# Computed density of states near the Fermi level and distance to the site's neighbours, point defects in crystals that contain selenium

Tblite 0.8.0 was used with GFN1-xTB to calculate the density of states near the Fermi level and distance to the site's neighbours of the 8 point defects in crystals that contain selenium tabulated below.

| crystal | crystal structure | defect | DOS within 0.4 eV of the Fermi level (states/eV per atom) | mean distance to neighbours (Å) |
|---|---|---|---|---|
| TaMo3Se8 | P-6m2 | Br-doped, cell of 36 atoms | 0.39 | 2.98 |
| PtSe2 | – | 25% Bi, sheet | 0.37 | 2.75 |
| TaMo3Se2S6 | Pm | 8.33% As | 0.31 | 2.67 |
| NbWSeS3 | – | 25% Cl, sheet | 0.50 | 2.58 |
| NbSeS | – | 8.33% Ta, sheet | 0.93 | 2.53 |
| NbSe2 | – | 12.5% As, sheet | 0.85 | 2.44 |
| Ti3SeS2 | P-6m2 | 16.7% V | 2.71 | 2.42 |
| InMo6Se8 | R-3 | B-doped, cell of 30 atoms | 0.72 | 2.25 |

At 2.71 states/eV per atom, the density of states near the Fermi level of Ti3SeS2 with 16.7% V is the highest in the table, whereas that of TaMo3Se2S6 with 8.33% As, at 0.31 states/eV per atom, is the lowest. Crystals with a higher density of states near the Fermi level generally have a smaller distance to the site's neighbours, although the pattern is not without exceptions. Br-doped TaMo3Se8 and TaMo3Se2S6 with 8.33% As go against this tendency. The density of states near the Fermi level of Br-doped TaMo3Se8 is higher (0.39 states/eV per atom compared with 0.31 states/eV per atom), but its distance to the site's neighbours, at 2.98 Å, is larger than the 2.67 Å of TaMo3Se2S6 with 8.33% As. NbSeS with 8.33% Ta and B-doped InMo6Se8 also run against the trend. At 0.93 states/eV per atom, the density of states near the Fermi level of NbSeS with 8.33% Ta is higher than that of B-doped InMo6Se8, which is 0.72 states/eV per atom. Even so, NbSeS with 8.33% Ta has the larger distance to the site's neighbours: 2.53 Å, compared with 2.25 Å for B-doped InMo6Se8.